Band gap, density and volume per atom of crystals of space group P-4m2 that contain selenium

In the following table, 15 crystals of space group P-4m2 that contain selenium are compared by their band gap, density and volume per atom. These values come from calculations with LDA in VASP. It should be said that the mean atomic mass is taken from the formula and not from the calculations.

```
crystal    band gap (eV)  mean atomic mass (u)  density (g/cm³)  volume per atom (Å³)
Hg2SeS              0.00                   128            8.033                26.469
ZnHgSe2             0.00                   106            7.110                24.751
HgCdSe2             0.00                   118            7.043                27.757
LuNbSe2O2           0.00                    76            6.897                18.370
InAgSe2             0.00                    95            5.974                26.450
MgHgSe2             0.55                    96            5.949                26.716
Cd2TeSe             0.36                   108            5.941                30.144
GaAgSe2             0.00                    84            5.907                23.583
AlAgSe2             0.64                    73            5.186                23.439
ZnBeSe2             2.43                    58            5.071                19.019
Zn2SeS              1.59                    60            4.986                20.132
MgCdSe2             1.41                    74            4.645                26.337
CsKCdSe2            0.87                    88            4.478                32.805
MgZnSe2             1.77                    62            4.372                23.512
CsKMgSe2            1.53                    71            3.668                32.075
```

- A mean band gap of 1.45 eV is found for the 4 crystals that contain zinc, while the other crystals have a mean of 0.49 eV.
- Crystals with a higher density mostly have a smaller band gap, although this is a tendency and not a strict rule.
- ZnBeSe2 departs from this tendency: its density is higher than that of CsKCdSe2 (5.071 g/cm³ against 4.478 g/cm³), yet its band gap is larger (2.43 eV against 0.87 eV).

With LDA, the calculated band gaps tend to be smaller than the measured values. With LDA, the volumes usually come out a little smaller than the measured values, so the densities are a little too high.